Fermi velocity, density and lattice parameter a of crystals of space group I4/mmm that contain lithium

Below are Fermi velocity, density and lattice parameter a for 7 crystals of space group I4/mmm that contain lithium. They come from calculations with PBEsol, carried out in VASP.

| crystal | mean Fermi velocity (×10⁵ m/s) | density (g/cm³) | a (Å) |
|---|---|---|---|
| Li3Zn | 8.2 | 2.253 | 4.11 |
| Li3Ag | 7.7 | 3.317 | 4.09 |
| LiAg3 | 10.8 | 8.588 | 3.99 |
| CaLi2 | 5.1 | 1.104 | 3.79 |
| Li2Sc | 2.6 | 1.639 | 3.41 |
| LiHf2 | 4.2 | 9.904 | 3.13 |
| LiTi2 | 3.0 | 3.211 | 2.75 |

LiAg3 has the highest Fermi velocity here, at 10.8 ×10⁵ m/s, and Li2Sc the lowest, at 2.6 ×10⁵ m/s. In most pairs of crystals, the one with the larger lattice parameter a also has the higher Fermi velocity. Li3Zn and LiAg3 go against this tendency. Li3Zn has the larger lattice parameter a (4.11 Å against 3.99 Å), yet its Fermi velocity is lower (8.2 ×10⁵ m/s against 10.8 ×10⁵ m/s).